# Crystals that contain oxygen: mean nearest-neighbour distance, formation energy, band gap and density

This table covers 9 crystals that contain oxygen. Its columns give the mean nearest-neighbour distance, formation energy, band gap and density. The numbers come from WC calculations run in SIESTA.

```
crystal	structure	mean nearest-neighbour distance (Å)	formation energy (eV/atom)	band gap (eV)	density (g/cm³)
HfTi3O8	C222	1.9398	-3.3216	2.223	5.2
MoO2	P4_2/mnm	1.9605	-2.0536	0.000	6.5
Zn4CdCoO6	R3	1.9724	-1.3666	0.000	6.0
Li5In3O4	C2/m	1.9929	-1.2240	0.000	4.1
Sr2SiO4	I4/mmm	2.0279	-3.0686	4.229	5.3
LuInO3	C2/m	2.1286	-2.5554	2.267	8.2
HgO	zinc blende	2.2439	-0.3582	0.000	10.3
Ba2SnPbO6	P4/mmm	2.2705	-2.0439	0.000	7.6
Nb4Sb2O	P-6m2	2.3967	-0.4441	0.000	8.1
```

A pattern appears when we sort by mean nearest-neighbour distance. As the mean nearest-neighbour distance becomes larger, the density mostly becomes higher. Some crystals may break the pattern. Take Li5In3O4 and MoO2 as a counterexample. Their mean nearest-neighbour distance values are 1.9929 Å and 1.9605 Å. Their density values are 4.1 g/cm³ and 6.5 g/cm³. So Li5In3O4 has the larger mean nearest-neighbour distance, but its density is lower.